**Computed values of band gaps: crystals of three elements**

Calculations with HSE06 in VASP 6.6.1 gave the band gaps shown here for 15 crystals of three elements. The calculations used structures previously relaxed with PBE. The mean atomic mass is not a calculated result. It follows from the chemical formula.

```
crystal	structure	band gap (eV)	mean atomic mass (u)
CaZrO3	cubic perovskite	4.9	35.86
GaAl3N4	Cm	4.7	25.84
SrMgCl4	P4/mmm	4.4	42.29
Hf3SiO8	C2/m	4.3	57.63
Tl3As5O9	P31m	4.1	66.57
ScIn3O6	R3	3.5	48.54
SiPbO4	F-43m	2.5	49.88
Y2InN3	P-3m1	2.4	55.78
LiAg3I4	C2/m	2.3	104.77
ZrGe2N4	R3m	1.8	41.79
RuTeSe	Pmn2_1	1.3	102.55
YScN2	P4/mmm	1.0	40.47
GePbB12	P4/mmm	1.0	29.25
LiPSe2	Cm	0.5	48.96
MnCrSe2	P4/mmm	0.0	66.22
```

Sorting the entries by mean atomic mass does not bring the band gap into any clear order. For SiPbO4 and LiPSe2, the mean atomic mass is 49.88 u and 48.96 u respectively, nearly the same, whereas the band gap is 2.5 eV and 0.5 eV.